Collected below are the density of states near the Fermi level and Fermi velocity of 10 crystals that contain silicon, obtained from PBE calculations carried out with VASP.

| crystal | DOS within 0.2 eV of the Fermi level (states/eV per atom) | mean Fermi velocity (×10⁵ m/s) |
|---|---|---|
| FeSi (zinc blende) | 1.6 | 2.03 |
| Os3Si (Fm-3m) | 1.4 | 2.72 |
| CaSi (rock salt) | 2.0 | 3.01 |
| HfNbSiC (R3m) | 0.7 | 3.47 |
| ZrNbSiB (R3m) | 0.4 | 3.86 |
| SiGeSn2 (P3m1) | 0.2 | 4.15 |
| ZnSiSbAs (R3m) | 0.3 | 4.32 |
| PdIrSi2 (P4/mmm) | 0.7 | 4.64 |
| Pd2Si (antifluorite) | 0.6 | 5.55 |
| AlNi2Si (P4/mmm) | 0.3 | 7.77 |

The table shows a general tendency for the density of states near the Fermi level to decrease with increasing Fermi velocity, even if individual crystals depart from it. The tendency is not without exceptions. Thus Pd2Si has a higher Fermi velocity than SiGeSn2 (5.55 ×10⁵ m/s against 4.15 ×10⁵ m/s), yet its density of states near the Fermi level is higher: 0.6 states/eV per atom compared with 0.2 states/eV per atom.

Another departure concerns PdIrSi2, whose Fermi velocity of 4.64 ×10⁵ m/s is higher than the 3.86 ×10⁵ m/s of ZrNbSiB. Even so, the density of states near the Fermi level of PdIrSi2 (0.7 states/eV per atom) is higher than that of ZrNbSiB (0.4 states/eV per atom). At the upper end of the Fermi velocity values stands AlNi2Si with 7.77 ×10⁵ m/s. The lower end is held by FeSi, with 2.03 ×10⁵ m/s.